**Volume per atom, c-axis product of resistivity and mean free path, density and Drude plasma energy of crystals of two elements**

Below are volume per atom, c-axis product of resistivity and mean free path, density and Drude plasma energy of 8 crystals of two elements, calculated with r2SCAN using the unnamed code.

```
crystal,structure,volume per atom (Å³),c-axis product of resistivity and mean free path (×10⁻¹⁶ Ω m²),density (g/cm³),Drude plasma energy (eV)
Sc2N,I4_1/amd,15.970,16.80,3.60,2.459
Al4Cu,I4/m,14.972,5.90,3.80,9.960
Al4Co,I4/m,13.821,9.84,4.01,4.971
AlCu,P4/mmm,12.983,7.36,5.79,7.712
Zr2C,R-3m,17.346,26.39,6.21,3.923
RhRu,WC type,13.599,5.18,12.45,7.721
W4Mo,R-3m,15.849,8.37,17.42,7.537
AuIr,WC type,15.866,6.07,20.37,6.837
```

Al4Cu and Sc2N mark the two ends of the range in Drude plasma energy, with 9.960 eV and 2.459 eV. On the whole, Drude plasma energy runs against c-axis product of resistivity and mean free path: where the c-axis product of resistivity and mean free path is larger, the Drude plasma energy tends to be lower. Al4Cu and RhRu go against this: Al4Cu has the larger c-axis product of resistivity and mean free path of the two (5.90 ×10⁻¹⁶ Ω m² against 5.18 ×10⁻¹⁶ Ω m²), yet its Drude plasma energy is higher, 9.960 eV against 7.721 eV.